# Films with (100) faces that contain nickel: net spin moment per atom and density of states near the Fermi level

All of the numbers in the following table come from calculations with r2SCAN, run in the unnamed code. They give the net spin moment per atom and density of states near the Fermi level of 6 films with (100) faces that contain nickel. For these calculations we started from crystal structures that had been relaxed with PBE.

```json
[
  {"crystal": "Fe2CoNi(100)", "crystal structure": "Imm2", "film": "4.9 Å", "net moment per atom (μB)": 2.1, "DOS within 0.2 eV of the Fermi level (states/eV per atom)": 0.743},
  {"crystal": "Ni2CuPt(100)", "crystal structure": "–", "film": "9 Å, Cu at the surface", "net moment per atom (μB)": 0.5, "DOS within 0.2 eV of the Fermi level (states/eV per atom)": 0.772},
  {"crystal": "Ni3Pt(100)", "crystal structure": "C2/m", "film": "8.5 Å", "net moment per atom (μB)": 0.8, "DOS within 0.2 eV of the Fermi level (states/eV per atom)": 0.904},
  {"crystal": "Ni2PdPt(100)", "crystal structure": "–", "film": "9 Å, Pd at the surface", "net moment per atom (μB)": 0.6, "DOS within 0.2 eV of the Fermi level (states/eV per atom)": 0.924},
  {"crystal": "FeNi(100)", "crystal structure": "C2/m", "film": "8.3 Å", "net moment per atom (μB)": 1.8, "DOS within 0.2 eV of the Fermi level (states/eV per atom)": 0.934},
  {"crystal": "Ni2PtRu(100)", "crystal structure": "–", "film": "9 Å, Ru at the surface", "net moment per atom (μB)": 1.0, "DOS within 0.2 eV of the Fermi level (states/eV per atom)": 1.091}
]
```

For these crystals, the density of states near the Fermi level varies without any clear link to the net spin moment per atom. If we sort the table by net spin moment per atom, Fe2CoNi(100) comes out on top with 2.1 μB, and Ni2CuPt(100) sits at the bottom with 0.5 μB.